### Boron interstitials in crystals that contain carbon: density of states near the Fermi level and defect formation energy

Calculations with PBEsol in GPAW provided the density of states near the Fermi level and defect formation energy of the 7 boron interstitials in crystals that contain carbon in the table.

```
crystal    crystal structure                                                                     defect  DOS within 0.4 eV of the Fermi level (states/eV per atom)  defect formation energy (eV)
TiTaCN                   R3m                                           B interstitial, cell of 29 atoms                                                      0.331                          3.54
Ti3CN2                 P-3m1                                           B interstitial, cell of 25 atoms                                                      0.335                          2.92
NbC                   I4/mmm  B interstitial, +1.6% biaxial strain in the (001) plane, cell of 33 atoms                                                      0.356                          2.43
TaNb3C4                P-6m2                                           B interstitial, cell of 33 atoms                                                      0.348                          2.15
Nb3C2I                 P-3m1                                           B interstitial, cell of 25 atoms                                                      0.420                          1.99
TaNbMo2C2               P3m1                                           B interstitial, cell of 25 atoms                                                      0.408                          0.23
InC                rock salt                                           B interstitial, cell of 33 atoms                                                      0.477                         −0.24
```

A higher defect formation energy is mostly accompanied by a lower density of states near the Fermi level in this table. Although the defect formation energy of the B interstitial in NbC (2.43 eV) is higher than that of the B interstitial in TaNb3C4 (2.15 eV), the density of states near the Fermi level of the B interstitial in NbC (0.356 states/eV per atom) is higher than that of the B interstitial in TaNb3C4 (0.348 states/eV per atom). The defect formation energy ranges from −0.24 eV for the B interstitial in InC to 3.54 eV for the B interstitial in TiTaCN. The pure elements serve as the reference for exchanged atoms, and all defects are neutral.